## Crystals of space group Pm-3m that contain iodine: shear modulus, lattice parameter a, Debye temperature and refractive index

We report shear modulus, lattice parameter a, Debye temperature and refractive index of 12 crystals of space group Pm-3m that contain iodine, all computed with PBEsol using VASP.

| crystal | shear modulus (GPa) | a (Å) | elastic Debye temperature (K) | long-wavelength refractive index |
|---|---|---|---|---|
| Li4I3Br | 15.51 | 5.80 | 220 | 2.035 |
| NaLi3I4 | 12.80 | 6.05 | 192 | 2.013 |
| Na4IBr3 | 11.37 | 6.06 | 199 | 1.752 |
| Na4HI3 | 9.61 | 6.24 | 183 | 1.854 |
| KLi3I4 | 10.19 | 6.30 | 173 | 1.944 |
| Rb4IF3 | 8.88 | 6.38 | 169 | 1.500 |
| RbLi3I4 | 8.84 | 6.47 | 157 | 1.914 |
| KNa3I4 | 8.04 | 6.59 | 151 | 1.822 |
| Rb4ICl3 | 7.17 | 6.79 | 150 | 1.580 |
| K4I3Cl | 6.66 | 6.87 | 146 | 1.671 |
| K3NaI4 | 6.50 | 6.89 | 135 | 1.749 |
| CsRb3I4 | 4.97 | 7.40 | 105 | 1.692 |

Crystals with a higher shear modulus mostly have a higher refractive index as well. The trend does not hold for Rb4IF3 and K3NaI4: with a higher shear modulus (8.88 GPa against 6.50 GPa), Rb4IF3 has a lower refractive index (1.500 against 1.749).